For 7 crystals with the Heusler structure that contain arsenic I computed volume per atom, band gap and density at the r2SCAN+D3(BJ) level in GPAW 26.7.0. The table gives the values. I derived the mean atomic mass from each formula. It is not a calculated result.

```json
[
  {"crystal": "Li2CuAs", "volume per atom (Å³)": 12.9, "band gap (eV)": 0.0, "density (g/cm³)": 4.89, "mean atomic mass (u)": 38.1},
  {"crystal": "NaLi2As", "volume per atom (Å³)": 15.9, "band gap (eV)": 1.7, "density (g/cm³)": 2.93, "mean atomic mass (u)": 27.9},
  {"crystal": "Li2AuAs", "volume per atom (Å³)": 14.6, "band gap (eV)": 0.0, "density (g/cm³)": 8.13, "mean atomic mass (u)": 71.4},
  {"crystal": "Ba2AuAs", "volume per atom (Å³)": 31.5, "band gap (eV)": 0.8, "density (g/cm³)": 7.21, "mean atomic mass (u)": 136.6},
  {"crystal": "Mg2AuAs", "volume per atom (Å³)": 18.2, "band gap (eV)": 0.0, "density (g/cm³)": 7.32, "mean atomic mass (u)": 80.1},
  {"crystal": "Sr2AuAs", "volume per atom (Å³)": 27.0, "band gap (eV)": 0.7, "density (g/cm³)": 6.87, "mean atomic mass (u)": 111.8},
  {"crystal": "Ca2AuAs", "volume per atom (Å³)": 23.1, "band gap (eV)": 0.4, "density (g/cm³)": 6.33, "mean atomic mass (u)": 88.0}
]
```

Sorting by mean atomic mass shows a tendency: the crystals with a higher mean atomic mass mostly have a larger volume per atom. This does not hold for Li2CuAs and NaLi2As. Although Li2CuAs has the higher mean atomic mass (38.1 u against 27.9 u), its volume per atom of 12.9 Å³ is smaller than that of NaLi2As, 15.9 Å³. The series Mg2AuAs 18.2 Å³, Ca2AuAs 23.1 Å³, Sr2AuAs 27.0 Å³, Ba2AuAs 31.5 Å³ shows the volume per atom rising at each step down the group.